**Mean nearest-neighbour distance and layer spacing computed for sheets that contain sulfur**

For 16 sheets that contain sulfur, mean nearest-neighbour distance and layer spacing were calculated with HSE06+D3 using VASP and are tabulated below.

```
crystal                      form  mean nearest-neighbour distance (Å)  layer spacing (Å)
SbS2                     2 layers                                 2.29             5.2159
PdPt3S8                  2 layers                                 2.37             5.5790
InSbS                    4 layers                                 2.62             5.7220
ZrHf4S10                 2 layers                                 2.53             6.0381
SnS2                     3 layers                                 2.56             6.1398
Hf2TiSe4S2               2 layers                                 2.55             6.2374
WMoS4                    2 layers                                 2.39             6.3170
Sn4TeS7                  2 layers                                 2.59             6.3386
Mo2SeS3                  2 layers                                 2.40             6.3648
SiS2        turned 180°, S over S                                 2.29             6.4437
Mo4Se7S                  2 layers                                 2.46             6.5536
V2Pd3S8                  2 layers                                 2.16             6.8950
SiS                      2 layers                                 2.14             7.0795
InS                      3 layers                                 2.52             8.3492
ZrS3                     2 layers                                 2.32             9.1378
As2Te2S                  3 layers                                 2.73             9.6979
```

- Here the mean nearest-neighbour distance says little about the layer spacing.
- Although ZrHf4S10 and InS have almost equal mean nearest-neighbour distance (2.53 Å, 2.52 Å), the layer spacing is 6.0381 Å for ZrHf4S10 and 8.3492 Å for InS.
- The mean nearest-neighbour distance is largest for As2Te2S (2.73 Å) and smallest for SiS (2.14 Å).